### Calculated elastic constant C33, bulk modulus and mean nearest-neighbour distance for crystals that contain tantalum

For 13 crystals that contain tantalum, elastic constant C33, bulk modulus and mean nearest-neighbour distance were calculated with PET-OMat-S in UPET. The table sums up what came out.

| crystal | structure | C33 (GPa) | bulk modulus (GPa) | mean nearest-neighbour distance (Å) |
|---|---|---|---|---|
| Ti2Ta2VN5 | P-6m2 | 733 | 294 | 2.15 |
| TaRe2 | I4/mmm | 453 | 290 | 2.74 |
| ZrTaNbVC4 | R3m | 449 | 264 | 2.21 |
| Ta2NbC3 | P-62c | 587 | 252 | 2.15 |
| Ta3Nb4Ru7 | P4mm | 298 | 220 | 2.72 |
| Ti2TaWN2 | P4mm | 229 | 211 | 2.19 |
| Ta2CrMoP4 | P3m1 | 428 | 194 | 2.45 |
| Ta2GaFe3 | P6_3/mmc | 314 | 193 | 2.53 |
| ScTaO4 | I4_1md | 402 | 193 | 2.00 |
| Ti2TaNbCo8 | P3m1 | 325 | 188 | 2.48 |
| Sr2TaFeO6 | P4/mmm | 244 | 152 | 2.13 |
| Li2TaSbO6 | R3 | 286 | 141 | 1.98 |
| TaSnS8 | P422 | 79 | 42 | 2.23 |

In most cases a higher bulk modulus goes along with a higher elastic constant C33. Ti2TaWN2 goes against this: its bulk modulus is higher than that of Ti2TaNbCo8 (211 GPa against 188 GPa), yet its elastic constant C33 is lower (229 GPa against 325 GPa). The elastic constant C33 is highest for Ti2Ta2VN5, at 733 GPa, and lowest for TaSnS8, at 79 GPa. Ti2Ta2VN5 and TaRe2 have nearly the same bulk modulus (294 GPa and 290 GPa), but their values for elastic constant C33 differ clearly: 733 GPa against 453 GPa.